Distance to the site's neighbours and change in volume per atom of point defects in crystals that contain germanium

Below are 15 point defects in crystals that contain germanium with their distance to the site's neighbours and change in volume per atom. The values come from calculations with PBE, run in VASP.

```
crystal     crystal structure                      defect  mean distance to neighbours (Å)  change in volume (%)
Ti4Si7Ge                   C2                    8.33% Hf                            2.753                 1.325
SiGe2Sn3                 P3m1  As-doped, cell of 24 atoms                            2.704                 1.591
SiGe2Pb                  Pmm2  Sb-doped, cell of 32 atoms                            2.678                 0.162
CaPd2Ge2               I4/mmm                      25% Ga                            2.541                 0.133
Ge2SnTe2Se               P3m1   S-doped, cell of 24 atoms                            2.527                -1.889
SiGe              zinc blende  Ga-doped, cell of 32 atoms                            2.454                 0.476
SiGe5N8                   I-4                     6.25% S                            2.244                 5.758
Hf3GeO8                 P-43m                    16.7% Zr                            2.233                 0.398
GeSn4C3                 P-43m                    6.25% Ga                            2.203                -1.492
Zr2SiGeO8                 I-4  Ta-doped, cell of 24 atoms                            2.183                -1.304
GeSnO4                   Cmmm  Sb-doped, cell of 24 atoms                            2.048                 5.083
Si3GeSnC3                  Pm                     16.7% B                            2.013                 1.797
Si8GeC7                    Pm                     14.3% B                            2.013                 2.530
ZnGeN2                    R3m  Al-doped, cell of 28 atoms                            1.899                 0.046
SiGeSn4N8                  Pm                    12.5% Al                            1.891                -2.405
```

The distance to the site's neighbours is largest for Ti4Si7Ge with 8.33% Hf (2.753 Å) and smallest for SiGeSn4N8 with 12.5% Al (1.891 Å). The distance to the site's neighbours varies without a clear pattern as the change in volume per atom changes.